Let's start with the table. It has 7 crystals of space group Pm, and the shear modulus and minimum optical phonon frequency for each come from calculations with MACE-MPA-0 in MACE 0.3.16.

```
crystal,shear modulus (GPa),min. optical phonon at Γ (cm⁻¹)
Ti3NbB4,166.7,201
Sc4GaInN6,107.7,93
Pd2PtIrSi4,72.0,65
GaB2AsN4,70.8,138
Fe2NiPtB4,66.3,92
CoPt3SiGe3,58.1,54
NiAuPd2Si4,48.0,49
```

So shear modulus and minimum optical phonon frequency tend to rise together, and a higher shear modulus generally means a higher minimum optical phonon frequency. Not every crystal fits, though. Sc4GaInN6 has a shear modulus of 107.7 GPa against 70.8 GPa for GaB2AsN4, but its minimum optical phonon frequency, at 93 cm⁻¹, is lower than the 138 cm⁻¹ of GaB2AsN4. For Pd2PtIrSi4 and GaB2AsN4 the shear modulus hardly differs (72.0 GPa and 70.8 GPa), while the minimum optical phonon frequency clearly does (65 cm⁻¹ and 138 cm⁻¹). Take the 3 crystals that contain silicon. Their mean shear modulus is 59.4 GPa. For the remaining crystals it's 102.9 GPa.